For this exercise we computed the transverse speed of sound, minimum optical phonon frequency, elastic constant C12 and density of 12 crystals of space group P-42m with PET-OMAD-S, using UPET, and collected the results in the following table.

```
crystal     transverse speed of sound (km/s)  min. optical phonon at Γ (cm⁻¹)  C12 (GPa)  density (g/cm³)
Si14GeC                                  4.6                               96      70.63            2.659
Si14GeSn                                 4.0                               76      60.25            2.899
Sc6AlInN8                                3.5                              113     123.55            3.932
B4AsPN2                                  6.3                              274     110.56            4.058
Al4SbAsN2                                2.7                              108      60.29            4.176
Li2HgI4                                  1.0                               30       7.88            4.874
AlGa2InAs4                               2.5                               50      45.87            5.004
Al2CdTe4                                 1.7                               45      33.49            5.069
Al4Bi2SbAs                               2.2                               43      36.60            5.215
AlGaIn2Sb4                               2.1                               42      33.03            5.339
Ag2HgI4                                  0.9                               23       9.78            6.008
Cu2HgI4                                  1.2                               33      19.98            6.150
```

On the whole, the elastic constant C12 rises along with the minimum optical phonon frequency: where the minimum optical phonon frequency is higher, the elastic constant C12 is usually higher too. Not every pair follows the trend. Compare B4AsPN2 and Sc6AlInN8: the minimum optical phonon frequency is 274 cm⁻¹ for B4AsPN2 and 113 cm⁻¹ for Sc6AlInN8, while the elastic constant C12 is 110.56 GPa and 123.55 GPa, so here the elastic constant C12 is lower for the crystal whose minimum optical phonon frequency is higher. The minimum optical phonon frequency is highest for B4AsPN2, at 274 cm⁻¹, and lowest for Ag2HgI4, at 23 cm⁻¹.